This table gives the distance to the site's neighbours and change in volume per atom of 10 point defects in crystals that contain oxygen as calculated with PET-OMat-S in UPET.

| crystal | crystal structure | defect | mean distance to neighbours (Å) | change in volume (%) |
|---|---|---|---|---|
| TiVO4 | Cmmm | 12.5% Cl | 2.436 | 14.189 |
| BeO | P4_2/mnm | As-doped, cell of 32 atoms | 2.072 | 7.694 |
| SiGeO4 | I-4 | Al-doped, cell of 30 atoms | 1.760 | 0.884 |
| ZnO | wurtzite | Ga-doped, cell of 36 atoms | 1.907 | 0.491 |
| LiNbO3 | R3c | Zn-doped, cell of 40 atoms | 2.158 | 0.051 |
| Na2La2Si3O10 | I4/mmm | 5% F | 1.799 | -0.024 |
| Ba2MnO3 | C2/c | Ga-doped, cell of 24 atoms | 1.905 | -0.490 |
| HfO2 | P4_2/nmc | 12.5% F | 2.258 | -0.943 |
| Ta2O5 | Cmmm | Cr-doped, cell of 28 atoms | 1.904 | -1.654 |
| LaB3O6 | C2/c | Hf-doped, cell of 40 atoms | 2.482 | -3.342 |

No crystal here exceeds TiVO4 with 12.5% Cl in change in volume per atom, which reaches 14.189 %, and none falls below Hf-doped LaB3O6, which comes to -3.342 %. For this set of crystals, knowing the distance to the site's neighbours says little about the change in volume per atom.